# Table of crystals of the WC type with elastic constant C12, density of states near the Fermi level, elastic constant C33 and lattice parameter c

The numbers below are calculated, not measured: elastic constant C12, density of states near the Fermi level, elastic constant C33 and lattice parameter c for 13 crystals of the WC type, obtained with r2SCAN in VASP.

```
crystal,C12 (GPa),DOS within 0.2 eV of the Fermi level (states/eV per atom),C33 (GPa),c (Å)
NbN,216.3,0.1,809.9,2.90
TaN,214.0,0.0,860.2,2.89
WN,204.4,0.5,759.4,2.88
VN,200.8,0.1,961.0,2.64
MoN,182.7,0.5,754.8,2.84
TiN,166.8,0.4,715.4,2.71
TaP,122.7,0.1,448.4,3.31
HfSe,87.8,0.1,257.6,3.60
ZrSe,79.1,0.1,250.0,3.63
VSe,74.9,0.9,345.9,3.25
CdAu,71.3,0.3,176.2,4.53
CdAg,69.7,0.3,147.4,4.72
TiSe,69.3,0.2,283.5,3.38
```

On the whole, elastic constant C12 and elastic constant C33 rise together here. Where the elastic constant C12 is higher, the elastic constant C33 is usually higher as well. NbN and VN go against the trend. The elastic constant C12 is higher for NbN (216.3 GPa versus 200.8 GPa), but the elastic constant C33 of NbN (809.9 GPa) is lower than that of VN (961.0 GPa). HfSe and VSe are also an exception. The elastic constant C12 of HfSe (87.8 GPa) is higher than that of VSe (74.9 GPa), and still the elastic constant C33 of HfSe (257.6 GPa) is lower than the 345.9 GPa of VSe. Of all the entries, TiSe has the lowest elastic constant C12 (69.3 GPa), while NbN has the highest (216.3 GPa). The 6 crystals that contain nitrogen have a mean elastic constant C12 of 197.5 GPa, and the rest have a mean of 82.1 GPa.